**Computed density, volume per atom and formation energy for a set of crystals that contain selenium**

Below are 20 crystals that contain selenium. For each one, GPAW 26.7.0 calculations at the PBE+D3(BJ) level give the density, volume per atom and formation energy shown.

| crystal | structure | density (g/cm³) | volume per atom (Å³) | formation energy (eV/atom) |
|---|---|---|---|---|
| Hf3Se2S4 | Cm | 6.74 | 22.5 | -1.58 |
| Zr3PtSe8 | P-3m1 | 6.56 | 23.2 | -1.02 |
| Hf3Nb2Te2Se8 | P3m1 | 7.58 | 23.5 | -0.99 |
| Hf3WSe8 | Pmm2 | 8.17 | 22.9 | -0.95 |
| Ta2Se3S | R3m | 8.49 | 20.6 | -0.91 |
| Mo4Se3S5 | Pm | 5.95 | 18.2 | -0.89 |
| V2TeSeS2 | P3m1 | 5.45 | 18.9 | -0.73 |
| NbMo3Se8 | Pmm2 | 7.04 | 19.9 | -0.72 |
| W3SnSe3S5 | P3m1 | 7.64 | 19.3 | -0.58 |
| InSe | C2/m | 6.25 | 25.7 | -0.49 |
| Si2Se3S | P1 | 3.44 | 26.2 | -0.46 |
| Al2TeSe | R3m | 3.95 | 27.4 | -0.44 |
| TaPtW2Se8 | P-6m2 | 9.35 | 20.4 | -0.43 |
| Pt3Se4S2 | R3 | 9.43 | 18.9 | -0.39 |
| TaWTe2Se2 | P-6m2 | 9.64 | 22.3 | -0.38 |
| Bi4Te2Se3S | C2/m | 7.67 | 29.4 | -0.36 |
| Re2W2TeSe7 | P3m1 | 9.73 | 20.2 | -0.25 |
| ZnAg2SiSe4 | P-3m1 | 5.84 | 22.2 | -0.08 |
| P4Se3S3 | Cm | 3.82 | 19.9 | -0.07 |
| ReTeSe | P-3m1 | 10.27 | 21.2 | 0.06 |

The density and the formation energy show no clear relation in this table.